Computed density of states near the Fermi level and distance to the site's neighbours for tantalum-doped crystals

For 7 tantalum-doped crystals, the density of states near the Fermi level and distance to the site's neighbours were calculated with HISS, using the unnamed code. The results are given in the following table.

```
crystal,crystal structure,defect,DOS within 0.4 eV of the Fermi level (states/eV per atom),mean distance to neighbours (Å)
Sc2C,CdI2 type,"Ta-doped, cell of 27 atoms",0.540,2.09
WB2,P6_3/mmc,"Ta-doped, cell of 48 atoms",0.206,2.34
HfB2,P6/mmm,"Ta-doped, cell of 24 atoms",0.114,2.48
MoSi2,I4/mmm,"Ta-doped, cell of 27 atoms",0.127,2.61
Rh3W,P6_3/mmc,"Ta-doped, cell of 24 atoms",0.479,2.71
AlRu,CsCl type,"Ta-doped, cell of 32 atoms",0.330,2.76
TiCr2,cubic Laves,"Ta-doped, cell of 24 atoms",0.344,2.84
```

The distance to the site's neighbours ranged from 2.09 Å for Ta-doped Sc2C to 2.84 Å for Ta-doped TiCr2. For these crystals, the density of states near the Fermi level was not a useful guide to the distance to the site's neighbours, as the two showed no clear relation.